# Table of defect formation energy, maximum shift of a host atom, gap between filled and empty levels and outward shift of the neighbours for point defects in crystals that contain germanium

Listed below are 10 point defects in crystals that contain germanium with their defect formation energy, maximum shift of a host atom, gap between filled and empty levels and outward shift of the neighbours, all calculated in the unnamed code with rVV10.

```
crystal     crystal structure                                                      defect  defect formation energy (eV)  max. shift of a host atom (Å)  gap between filled and empty levels (eV)  mean outward shift of neighbours (Å)
Ge2As2Te5               P-3m1                         Te-on-Ge antisite, cell of 36 atoms                         1.045                           0.13                                      0.00                                 0.117
Ge4Te2SeS                  Pm                         Te-on-Se antisite, cell of 32 atoms                         0.349                           0.17                                      0.63                                 0.147
Ge4TeSe2S                  Pm        Ge vacancy (next to 2 Se and 1 Te), cell of 31 atoms                         1.148                           0.50                                      0.00                                -0.077
GeSnSe2                Pmc2_1        Se vacancy (next to 1 Ge and 2 Sn), cell of 31 atoms                         1.974                           0.43                                      0.59                                -0.402
GeSnSeS                    Pm  S-on-Se antisite (next to 2 Ge and 1 Sn), cell of 32 atoms                        -0.279                           0.10                                      0.73                                -0.087
GeBi3SbSe7               P3m1           Ge-on-Se antisite (site 7 of 7), cell of 36 atoms                         1.963                           0.12                                      0.06                                -0.099
GeSnSb4Te8               R-3m           Te-on-Sb antisite (site 2 of 2), cell of 42 atoms                         0.861                           0.26                                      0.00                                 0.034
GeSb4Te7                P-3m1           Ge-on-Sb antisite (site 1 of 2), cell of 36 atoms                         0.311                           0.09                                      0.00                                -0.058
Ge3SnSe3S                  Pm            S-on-Ge antisite (site 2 of 3), cell of 32 atoms                         1.476                           0.38                                      0.55                                 0.074
GeBiSb3Se7               P3m1                  Se vacancy (site 5 of 7), cell of 35 atoms                         1.559                           0.38                                      0.30                                -0.067
```

A mean gap between filled and empty levels of 0.41 eV holds for the 7 crystals that contain selenium, and one of 0.00 eV for the others. The outward shift of the neighbours does not follow the gap between filled and empty levels in any clear way here. Each defect is neutral, and its energy is for atoms exchanged with the pure elements.